Table of band gap, longitudinal speed of sound, volume per atom and formation energy for crystals that contain phosphorus

For 18 crystals that contain phosphorus, the table gives the band gap, longitudinal speed of sound, volume per atom and formation energy as calculated with LDA in CP2K.

```
crystal            band gap (eV)  longitudinal speed of sound (km/s)  volume per atom (Å³)  formation energy (eV/atom)
In3BAs2P2 (Pmm2)           0.000                                4.62                 22.08                      -0.016
Ga4Sb3P (P-43m)            0.000                                4.51                 25.59                      -0.175
In4BAsP4 (Imm2)            0.000                                4.87                 22.26                      -0.004
SbP3 (Pm)                  0.000                                4.63                 19.81                       0.107
Ga3Sb2P (Imm2)             0.171                                4.68                 24.81                      -0.208
Al2GaSb2P (P3m1)           0.178                                5.10                 25.24                      -0.259
Cd2Sn2AsP3 (C2)            0.266                                4.55                 25.02                      -0.074
In4AsP3 (I-42m)            0.272                                4.68                 25.55                      -0.216
GaBSbP (P3m1)              0.609                                6.03                 18.58                      -0.032
Ga4As3P (P-43m)            0.730                                5.25                 21.55                      -0.350
Al2In2As3P (Amm2)          0.862                                5.03                 24.13                      -0.355
ZrTiCo2P2 (P-4m2)          1.167                                7.29                 13.71                      -1.086
B3PN2 (I-4m2)              1.248                               13.68                  7.44                      -0.799
GaP (wurtzite)             1.262                                6.22                 19.70                      -0.419
MgSiP2 (I-42d)             1.288                                7.34                 20.40                      -0.408
Al2AsP (Pmn2_1)            1.328                                6.74                 21.12                      -0.565
Al3AsP2 (Imm2)             1.386                                7.10                 20.74                      -0.588
YScP2O8 (I-4m2)            4.395                                8.18                 10.84                      -3.285
```

Crystals with a higher longitudinal speed of sound mostly have a larger band gap as well. Compare In4BAsP4 and Cd2Sn2AsP3. The longitudinal speed of sound of In4BAsP4 is higher, 4.87 km/s against 4.55 km/s, but its band gap is smaller: 0.000 eV against 0.266 eV. Of all entries, B3PN2 shows the highest longitudinal speed of sound (13.68 km/s), while Ga4Sb3P shows the lowest longitudinal speed of sound (4.51 km/s).